### The ionisation energy, electron affinity and surface energy of films that contain copper

This section collects the ionisation energy, electron affinity and surface energy of 16 films that contain copper. Every value was obtained from PBEsol calculations carried out in GPAW 26.7.0.

| crystal | crystal structure | film | ionisation energy (eV) | electron affinity (eV) | surface energy (J/m²) |
|---|---|---|---|---|---|
| Al2CuSiN4(11-20) | P-6m2 | 6.3 Å | 5.2 | 4.758 | 1.8 |
| Ca2CuO3(010) | Immm | 7.6 Å | 4.1 | 3.458 | 1.1 |
| Cu2O(111) | Pn-3m | 12.2 Å | 4.8 | 4.265 | 0.9 |
| Cs2NbCuSe4(100) | Fddd | 5.7 Å | 3.9 | 3.672 | 0.8 |
| InCuO2(11-20) | P3m1 | 6.9 Å | 4.7 | 4.696 | 0.7 |
| InCu3O2(100) | P2 | 4.5 Å | 5.0 | 4.812 | 0.6 |
| ZrCu2WO6(11-20) | R-3 | 5.2 Å | 5.6 | 3.983 | 0.6 |
| CaAlCuSb2(11-20) | P3m1 | 6.6 Å | 4.0 | 3.932 | 0.6 |
| CuH(11-20) | wurtzite | 5.7 Å | 4.3 | 3.540 | 0.5 |
| GaCuTe2(110) | I-42d | 6.4 Å | 4.9 | 4.724 | 0.4 |
| CuBiS2(010) | Pnma | 7.8 Å | 4.9 | 4.417 | 0.4 |
| CuAgSnSe3(010) | Cm | 8.3 Å | 5.2 | 5.080 | 0.3 |
| LiCuS(101) | P4_2/mmc | 12.7 Å | 3.5 | 2.655 | 0.3 |
| KCuS2(100) | Cmcm | 10.8 Å | 4.6 | 4.289 | 0.2 |
| Cs4CuRhC4(11-20) | P-3m1 | 5.6 Å | 1.4 | 0.751 | 0.1 |
| CuCl(11-20) | wurtzite | 7.4 Å | 5.3 | 3.993 | 0.1 |

On the whole, the electron affinity follows the ionisation energy, with crystals of higher ionisation energy mostly showing a larger electron affinity. Comparing ZrCu2WO6(11-20) with GaCuTe2(110) shows a departure from the tendency: ZrCu2WO6(11-20) has the higher ionisation energy (5.6 eV versus 4.9 eV) but the smaller electron affinity (3.983 eV versus 4.724 eV).

CuCl(11-20) and InCuO2(11-20) also go against the tendency. Although the ionisation energy of CuCl(11-20) is higher (5.3 eV compared with 4.7 eV for InCuO2(11-20)), its electron affinity of 3.993 eV is smaller than the 4.696 eV found for InCuO2(11-20). The electron affinity ranges from 0.751 eV for Cs4CuRhC4(11-20) to 5.080 eV for CuAgSnSe3(010).